# Worked example: work function and mean nearest-neighbour distance of single layers that contain selenium

Here are 13 single layers that contain selenium together with their work function and mean nearest-neighbour distance. These values are calculated, not measured: the method is PBEsol, and the program is VASP.

| crystal | work function (eV) | mean nearest-neighbour distance (Å) |
|---|---|---|
| Ge2Sn2Se7O | 5.585 | 2.42 |
| TaWMo2Se8 | 5.434 | 2.53 |
| ZrTi2Se6 | 5.364 | 2.55 |
| WSnSe4 | 5.219 | 2.57 |
| ZrNbSnSe6 | 5.469 | 2.62 |
| Ta4Bi3SbSe16 | 5.438 | 2.62 |
| Hf3SnSe8 | 5.653 | 2.67 |
| ZrHfTe2SeS | 5.026 | 2.67 |
| Hf2TeSe3 | 4.967 | 2.68 |
| GeSnTe2Se2 | 5.175 | 2.68 |
| ZrHfTeSe3 | 5.039 | 2.69 |
| Zr2Hf2Te5Se3 | 4.933 | 2.74 |
| GaSbTe2Se | 4.929 | 2.79 |

The largest work function in the table belongs to Hf3SnSe8 (5.653 eV). The smallest belongs to GaSbTe2Se (4.929 eV). Comparing the columns, crystals with a larger work function mostly have a smaller mean nearest-neighbour distance. An exception appears with Hf3SnSe8 and ZrTi2Se6. Although Hf3SnSe8 has the larger work function (5.653 eV against 5.364 eV), its mean nearest-neighbour distance of 2.67 Å is larger than the 2.55 Å of ZrTi2Se6. Splitting the table helps here. The 6 crystals that contain tellurium average 5.011 eV in work function, while the rest average 5.452 eV.